## Calculated surface energy, mean nearest-neighbour distance and work function of films with (010) faces

Using CP2K with PBE, we calculated the surface energy, mean nearest-neighbour distance and work function of 12 films with (010) faces. Here are the numbers.

\begin{tabular}{lrrrrr}
\hline
crystal & crystal structure & film & surface energy (J/m²) & mean nearest-neighbour distance (Å) & work function (eV) \\
\hline
HfTiSi2(010) & Pmn2\_1 & 6.6 Å & 2.6 & 2.489 & 2.8 \\
HfWO4(010) & Cmmm & 10.5 Å & 0.9 & 1.986 & 3.3 \\
ZrPtSi2(010) & Pmn2\_1 & 11.5 Å & 1.7 & 2.524 & 3.7 \\
Ta2VC3(010) & Immm & 8.7 Å & 1.5 & 2.086 & 3.8 \\
NbWO4(010) & Cmmm & 10.6 Å & 1.1 & 1.964 & 4.5 \\
NiPdSi2(010) & P2\_1/m & 6.8 Å & 1.5 & 2.294 & 4.6 \\
NiAs2(010) & Pnnm & 14.4 Å & 0.9 & 2.357 & 4.7 \\
NbPt2(010) & Immm & 9.9 Å & 2.7 & 2.782 & 4.7 \\
RhSi(010) & P2\_1/c & 6.9 Å & 1.7 & 2.392 & 4.7 \\
TiWO4(010) & Cmmm & 13.7 Å & 0.7 & 1.953 & 4.8 \\
TaW(010) & Cmmm & 9.2 Å & 2.8 & 2.737 & 4.9 \\
Pd2Ir(010) & Cmmm & 17.4 Å & 2.4 & 2.710 & 5.3 \\
\hline
\end{tabular}

Looking at the mean nearest-neighbour distance, NbPt2(010) comes out on top with 2.782 Å, and TiWO4(010) comes last with 1.953 Å. The mean nearest-neighbour distance and the surface energy mostly move together here. A crystal with a larger mean nearest-neighbour distance usually also has a higher surface energy. For NiAs2(010) against Ta2VC3(010) it works the other way: the larger mean nearest-neighbour distance belongs to NiAs2(010) (2.357 Å against 2.086 Å), but the surface energy of NiAs2(010) is lower (0.9 J/m² against 1.5 J/m²).